## A look at bulk modulus, effective electron mass and minimum optical phonon frequency in crystals of four elements

Calculations with PBE in VASP 6.6.1 give the bulk modulus, effective electron mass and minimum optical phonon frequency of 9 crystals of four elements, collected in the table below.

\begin{tabular}{lrrrr}
\hline
crystal & structure & bulk modulus (GPa) & electron mass (mₑ) & min. optical phonon at Γ (cm⁻¹) \\
\hline
YSc2GaN4 & P4/mmm & 173 & 0.220 & -165 \\
SrCaHf2O6 & Cmmm & 155 & 0.527 & -92 \\
Si2GeSnO8 & Pmmm & 220 & 0.275 & -35 \\
Mg2CdHgSe4 & Pmm2 & 44 & 0.109 & 28 \\
KNbAg2S4 & I-42m & 32 & 0.466 & 29 \\
Zn3CdSe2S2 & P3m1 & 58 & 0.109 & 34 \\
Al3Ga2Sb2As3 & Cm & 56 & 0.044 & 56 \\
ScAlGaN3 & Imm2 & 211 & 0.507 & 121 \\
ZrSiN2O & Cc & 126 & 2.279 & 123 \\
\hline
\end{tabular}

ZrSiN2O tops the list for minimum optical phonon frequency with 123 cm⁻¹, while YSc2GaN4 comes last with -165 cm⁻¹. Knowing the minimum optical phonon frequency of a crystal here says little about its bulk modulus. Although ScAlGaN3 and ZrSiN2O share nearly the same minimum optical phonon frequency (121 cm⁻¹ and 123 cm⁻¹), they differ clearly in bulk modulus, with 211 GPa and 126 GPa.

Where a frequency in this table carries a minus sign, it stands for an imaginary frequency. That is the signal that this arrangement of atoms is not a stable one. Whether all of these crystals can be made is a question such calculations do not answer, and a few exist only on paper.